## Density of states near the Fermi level and Fermi velocity: values for crystals of the CsCl type

Listed here are 15 crystals of the CsCl type with their density of states near the Fermi level and Fermi velocity. The values were calculated with revPBE, using FLEUR MaX-R8.1. Structural relaxation had been carried out earlier with PBEsol. Mean atomic masses are derived from the formulae, not from the calculations.

```
crystal	DOS within 0.2 eV of the Fermi level (states/eV per atom)	mean Fermi velocity (×10⁵ m/s)	mean atomic mass (u)
LiPb	0.34	14.03	107.1
HfRu	0.23	7.36	139.8
ZrRu	0.31	7.00	96.1
AlNi	0.42	6.95	42.8
AlRu	0.78	5.63	64.0
AlRh	0.26	5.29	64.9
ScAg	0.82	4.51	76.4
LaZn	1.01	4.39	102.1
FeCo	0.69	4.00	57.4
CuPd	0.65	3.87	85.0
MnNi	0.75	3.48	56.8
NbRu	1.53	3.46	97.0
MnZn	0.48	3.15	60.2
YZn	1.14	2.92	77.1
CoPd	1.53	2.52	82.7
```

The density of states near the Fermi level and the Fermi velocity broadly move in opposite directions: where the former is higher, the latter is usually lower. The tendency does not hold for ScAg and MnZn. With a density of states near the Fermi level of 0.82 states/eV per atom, ScAg exceeds MnZn (0.48 states/eV per atom), while its Fermi velocity of 4.51 ×10⁵ m/s is higher than the 3.15 ×10⁵ m/s of MnZn. Another exception concerns AlRu and CuPd. Of the two, AlRu has the higher density of states near the Fermi level, 0.78 states/eV per atom as opposed to 0.65 states/eV per atom, whereas its Fermi velocity is higher: 5.63 ×10⁵ m/s for AlRu and 3.87 ×10⁵ m/s for CuPd.